Computed density and volume per atom for a set of crystals of two elements

The table lists the density and volume per atom of 16 crystals of two elements, calculated with MEAM in LAMMPS.

```json
[
  {"crystal": "TiCo3 (Cu3Au type)", "density (g/cm³)": 8.0, "volume per atom (Å³)": 11.714},
  {"crystal": "Co4Pd (Cmcm)", "density (g/cm³)": 9.5, "volume per atom (Å³)": 11.903},
  {"crystal": "MgAl2 (cubic Laves)", "density (g/cm³)": 2.3, "volume per atom (Å³)": 18.970},
  {"crystal": "Si7C (Amm2)", "density (g/cm³)": 2.4, "volume per atom (Å³)": 17.705},
  {"crystal": "V3Co (Pm-3n)", "density (g/cm³)": 6.8, "volume per atom (Å³)": 12.923},
  {"crystal": "Si3C (Pmn2_1)", "density (g/cm³)": 2.6, "volume per atom (Å³)": 15.133},
  {"crystal": "FeNi (C2/m)", "density (g/cm³)": 8.3, "volume per atom (Å³)": 11.524},
  {"crystal": "Li5Mg (P-6m2)", "density (g/cm³)": 0.8, "volume per atom (Å³)": 21.413},
  {"crystal": "CuPt (CsCl type)", "density (g/cm³)": 16.7, "volume per atom (Å³)": 12.853},
  {"crystal": "Fe5Ni (R-3m)", "density (g/cm³)": 6.9, "volume per atom (Å³)": 13.577},
  {"crystal": "TiAl (WC type)", "density (g/cm³)": 3.7, "volume per atom (Å³)": 16.766},
  {"crystal": "CuPt (WC type)", "density (g/cm³)": 15.5, "volume per atom (Å³)": 13.856},
  {"crystal": "TiPd3 (P6_3/mmc)", "density (g/cm³)": 10.2, "volume per atom (Å³)": 14.918},
  {"crystal": "Al4Pt (I4/m)", "density (g/cm³)": 6.7, "volume per atom (Å³)": 15.104},
  {"crystal": "MgAl3 (Cmmm)", "density (g/cm³)": 2.4, "volume per atom (Å³)": 18.157},
  {"crystal": "Ni3Pt (Cu3Au type)", "density (g/cm³)": 12.9, "volume per atom (Å³)": 11.957}
]
```

The volume per atom ranged from 11.524 Å³ for FeNi to 21.413 Å³ for Li5Mg. When the crystals were compared pairwise, the one with the larger volume per atom usually had the lower density. Compared with TiCo3, CuPt (WC type) had a larger volume per atom (13.856 Å³ against 11.714 Å³) but a higher density (15.5 g/cm³ against 8.0 g/cm³), contrary to the trend. Despite taking up more volume per atom, CuPt (WC type) is denser than TiCo3. Its atoms weigh 129.31 u on average, compared with 56.17 u for TiCo3, and this accounts for the difference. Although the volume per atom of Si3C (15.133 Å³) was close to that of TiPd3 (14.918 Å³), the density differed markedly, at 2.6 g/cm³ against 10.2 g/cm³.